We calculate the maximum atomic spin moment and band gap on the k-point mesh of 16 crystals of space group Imma with PBE+U, using VASP 6.6.1, and collect the values in the table below. Gaps under 0.1 eV are given as zero. The formula alone fixes the mean atomic mass, so this column is not a calculated result.

| crystal | mean atomic mass (u) | max. spin moment of an atom (μB) | gap on the k-point mesh (eV) |
|---|---|---|---|
| LiCoSnO4 | 35.51 | 0.00 | 2.39 |
| CsMgVF6 | 35.79 | 1.90 | 2.43 |
| Li2MnNiF7 | 23.68 | 3.85 | 1.49 |
| V2Cu2PtO7 | 44.67 | 0.00 | 0.23 |
| CaLiFe2F7 | 26.52 | 3.79 | 3.43 |
| HfVCuO4 | 51.00 | 1.89 | 0.72 |
| MnTlAg2F7 | 55.28 | 4.61 | 0.33 |
| CsScCoF6 | 38.98 | 2.79 | 3.44 |
| K2MnNiF7 | 29.53 | 3.81 | 1.68 |
| CrCo3Ge2O8 | 35.86 | 3.31 | 0.00 |
| KTlNiF6 | 46.24 | 1.83 | 2.32 |
| Li2MnCrF7 | 23.07 | 4.67 | 2.29 |
| CrNiCu2F7 | 33.71 | 2.97 | 0.00 |
| Na2MnCuF7 | 27.04 | 3.86 | 0.00 |
| Na2VNiO4 | 27.45 | 1.76 | 1.81 |
| Na2MnNiF7 | 26.60 | 3.82 | 1.49 |

CaLiFe2F7 and K2MnNiF7 have nearly the same maximum atomic spin moment (3.79 μB and 3.81 μB) but clearly different values of the band gap on the k-point mesh (3.43 eV and 1.68 eV). Sorting by maximum atomic spin moment leaves the band gap on the k-point mesh without a recognizable pattern. Among the 4 crystals that contain copper, the mean band gap on the k-point mesh is 0.24 eV, against 1.93 eV for all other entries.

Some of the crystals here exist only on paper, and calculations like these do not tell which of them can be made.